For 6 crystals with the half-Heusler structure, the following table gives the lattice parameter a, elastic constant C44, maximum zone-centre phonon frequency without LO shift and Debye temperature as calculated with SevenNet-l3i5 in SevenNet.

```
crystal   a (Å)  C44 (GPa)  max. phonon at Γ, no LO shift (cm⁻¹)  elastic Debye temperature (K)
ZnAlAu   6.0953        9.6                                186.64                            127
NbFeSb   5.9690       54.0                                218.63                            353
HfRuSi   6.0264       12.2                                253.27                            190
NbCoSi   5.6648       27.9                                289.87                            310
TiNiSi   5.5585       58.7                                312.04                            449
TiCoSi   5.5441       42.1                                315.48                            404
```

The Debye temperature and the elastic constant C44 mostly go up together in this table: a higher Debye temperature usually comes with a higher elastic constant C44. Not all crystals follow this pattern. The Debye temperature is higher for TiCoSi (404 K) than for NbFeSb (353 K), whereas the elastic constant C44 of TiCoSi (42.1 GPa) is lower than that of NbFeSb (54.0 GPa). Of all the crystals in the table, TiNiSi has the highest Debye temperature at 449 K, while ZnAlAu has the lowest Debye temperature at 127 K.